# Density of states near the Fermi level and work function across films with (001) faces

Here 18 films with (001) faces appear with their density of states near the Fermi level and work function, each computed with LDA using SIESTA. A relaxation with PBEsol provides the crystal structures used here.

```
crystal       crystal structure                     film  DOS within 0.2 eV of the Fermi level (states/eV per atom)  work function (eV)
ScGe(001)                  Cmcm                   11.2 Å                                                       0.56               3.656
Cr3Se4(001)                C2/m                   11.2 Å                                                       0.49               4.944
MnSe2(001)                 Pa-3                   11.6 Å                                                       0.81               4.963
MnSi(001)                 P2_13                    6.7 Å                                                       0.67               4.407
PtSi(001)                  Pnma                    5.9 Å                                                       0.53               4.820
Al(001)                       –  12 Å, Al at the surface                                                       0.44               4.168
Ti2NbN3(001)             I4/mmm                   19.2 Å                                                       0.43               3.428
FeB(001)                   Pnma                    4.0 Å                                                       0.47               4.954
VO2(001)                 rutile                    7.0 Å                                                       0.55               4.826
MgAl2Cu(001)               Cmcm                   14.2 Å                                                       0.35               4.212
Ru(001)                     fcc                   13.2 Å                                                       1.33               4.980
Co5Ni(001)                 P2/m                    6.0 Å                                                       1.45               5.198
TiSi(001)                  Pnma                    9.9 Å                                                       0.84               4.031
CoRh(001)                     –   8 Å, Co at the surface                                                       1.65               4.939
ZrVP(001)                  Pnma                   11.7 Å                                                       0.75               3.598
MoSi2(001)               I4/mmm                   15.6 Å                                                       0.25               4.552
Fe2Si(001)               I4/mmm                   13.2 Å                                                       0.98               4.561
CuAu2(001)                 C2/c                    6.8 Å                                                       0.26               5.544
```

Sorting by the density of states near the Fermi level leaves the work function without any clear pattern. CuAu2(001) has the largest work function in the table, 5.544 eV, and Ti2NbN3(001) the smallest, 3.428 eV.